## Data set: crystals that contain ruthenium and their mean nearest-neighbour distance and net spin moment per atom

This exercise uses calculated data for 20 crystals that contain ruthenium. The table gives mean nearest-neighbour distance and net spin moment per atom, obtained with LDA in SIESTA.

```
crystal     structure  mean nearest-neighbour distance (Å)  net moment per atom (μB)
CoRu2Mo         P-6m2                                 2.55                      0.24
Sr2NbRuO6      P4/mcc                                 2.09                      0.04
CoRu3Si3Ge         Pm                                 2.37                      0.02
CoNiRu2          P3m1                                 2.46                      0.35
Sr2RuSnO6        C2/m                                 2.08                      0.20
TaAlCoRu         Pmmm                                 2.57                      0.08
Sr2HfRuO6        I4/m                                 2.09                      0.20
Ba2TiRuO6        Pmm2                                 2.12                      0.00
Co2Ag3Ru         P2/m                                 2.57                      0.60
Ba2TaRuO6       Fm-3m                                 2.15                      0.05
CoPtRu2Si4         Pm                                 2.35                      0.01
Sr2NbRuO6      P4/mbm                                 2.07                      0.09
Sr2ZrRuO6        I4/m                                 2.09                      0.19
FeRu2Sn       Heusler                                 2.65                      0.99
FeRuBi2O6          R3                                 2.06                      0.38
CoRu2W          P-6m2                                 2.55                      0.26
Sr2ZrRuO6      P4/mcc                                 2.10                      0.02
MnAlRu2       Heusler                                 2.54                      0.54
Ag4Ru            I4/m                                 2.78                      0.00
Hf2Ru3N5       I4/mmm                                 2.10                      0.12
```

Sorting by the mean nearest-neighbour distance does not put the net spin moment per atom in any clear order. The two quantities appear unrelated here.